We calculated the density and volume per atom of 6 crystals that contain aluminium with SevenNet-l3i5+D3(BJ), using SevenNet 0.13.0, and collect the results in the table below. The mean atomic mass listed in the table is not a calculated quantity but follows directly from the chemical formula.

```
crystal	structure	density (g/cm³)	mean atomic mass (u)	volume per atom (Å³)
AlInCu2Se4	I-4	5.31	73	22.8
Al2Ga3InAs6	P31m	4.82	69	23.8
Cs3AlF6	Fm-3m	4.40	54	20.4
LaAl2BiO6	I-42m	7.64	50	10.8
Ga3AlN4	Pm	5.41	37	11.2
YSc2AlSi4O14	C2	3.57	25	11.5
```

In general, the volume per atom increases with the mean atomic mass, so that a higher mean atomic mass mostly goes along with a larger volume per atom. This trend is not without exceptions. LaAl2BiO6 has a higher mean atomic mass than YSc2AlSi4O14 (50 u against 25 u), yet its volume per atom is smaller (10.8 Å³ against 11.5 Å³).